**Table of maximum shift of a host atom, defect formation energy and density of states near the Fermi level for boron interstitials**

The table below gives the maximum shift of a host atom, defect formation energy and density of states near the Fermi level of 13 boron interstitials, calculated with PBE in GPAW.

| crystal | crystal structure | defect | max. shift of a host atom (Å) | defect formation energy (eV) | DOS within 0.4 eV of the Fermi level (states/eV per atom) |
|---|---|---|---|---|---|
| ZrB2 | P6/mmm | B interstitial, cell of 25 atoms | 0.71 | 7.7 | 0.154 |
| Hf3TiC4 | R-3m | B interstitial, cell of 33 atoms | 0.46 | 2.9 | 0.180 |
| ZnAg | CsCl type | B interstitial, cell of 33 atoms | 0.45 | 2.5 | 0.261 |
| Al12W | Im-3 | B interstitial, cell of 27 atoms | 0.21 | 0.9 | 0.296 |
| ZrNb3C4 | R-3m | B interstitial, cell of 33 atoms | 0.46 | 3.1 | 0.324 |
| HfSi | Pnma | B interstitial, cell of 33 atoms | 0.28 | 1.8 | 0.325 |
| MnB2 | P6/mmm | B interstitial, cell of 25 atoms | 0.41 | 4.1 | 0.356 |
| Zr2TiN3 | P-3m1 | B interstitial, cell of 25 atoms | 0.48 | 4.2 | 0.367 |
| TaP2 | I4/mmm | B interstitial, cell of 28 atoms | 0.21 | 2.8 | 0.379 |
| MgAl2 | Cmmm | B interstitial, cell of 37 atoms | 0.23 | 1.0 | 0.393 |
| TiSi | Pnma | B interstitial, cell of 33 atoms | 0.23 | 1.4 | 0.441 |
| Ge | Pm-3m | B interstitial, cell of 33 atoms | 0.07 | 1.9 | 0.461 |
| Hf3Ge2 | P4/mbm | B interstitial, cell of 31 atoms | 0.37 | −0.1 | 0.559 |

The maximum shifts of a host atom and defect formation energies broadly rise together: crystals with a larger maximum shift of a host atom mostly show a higher defect formation energy. The tendency does not hold for the B interstitial in Hf3Ge2 and the B interstitial in Ge. Here the crystal with the larger maximum shift of a host atom, the B interstitial in Hf3Ge2 (0.37 Å against 0.07 Å), has the lower defect formation energy (−0.1 eV against 1.9 eV).

The B interstitial in HfSi and the B interstitial in TaP2 likewise break the trend. The maximum shift of a host atom of the B interstitial in HfSi is larger, at 0.28 Å compared with 0.21 Å, whereas its defect formation energy is lower: 1.8 eV against 2.8 eV for the B interstitial in TaP2. The mean maximum shift of a host atom is 0.55 Å for the 3 crystals that contain zirconium and 0.29 Å for the remainder.

All defects are taken to be neutral, with energies referred to exchange of atoms with the pure elements.